# Computed change in volume per atom and gap between filled and empty levels of point defects in crystals that contain sodium

Below are 9 point defects in crystals that contain sodium. Their change in volume per atom and gap between filled and empty levels come from r2SCAN calculations carried out in VASP 6.6.1.

```
crystal	crystal structure	defect	change in volume (%)	gap between filled and empty levels (eV)
Cs2NaLaCl6	Fm-3m	K-doped, cell of 40 atoms	3.680	5.308
Na2MgC2O6	R-3	Si-doped, cell of 44 atoms	2.203	5.171
NaCoF4	Cmmm	25% O	-2.004	1.072
Na2MgSe2	Ibam	P-doped, cell of 30 atoms	-0.296	0.783
Na4AgCl5	Immm	S-doped, cell of 30 atoms	-0.693	0.464
NaBiO3	R-3	Cd-doped, cell of 30 atoms	0.605	0.000
K3NaCr2O8	P-3m1	Sr-doped, cell of 28 atoms	-2.050	0.000
NaLiGeTeO6	R3	In-doped, cell of 40 atoms	3.132	0.000
NaTlO2	R-3m	Cl-doped, cell of 28 atoms	5.749	0.000
```

Of all entries, Cl-doped NaTlO2 has the largest change in volume per atom (5.749 %) and Sr-doped K3NaCr2O8 has the smallest (−2.050 %). The change in volume per atom and the gap between filled and empty levels vary here without a clear connection.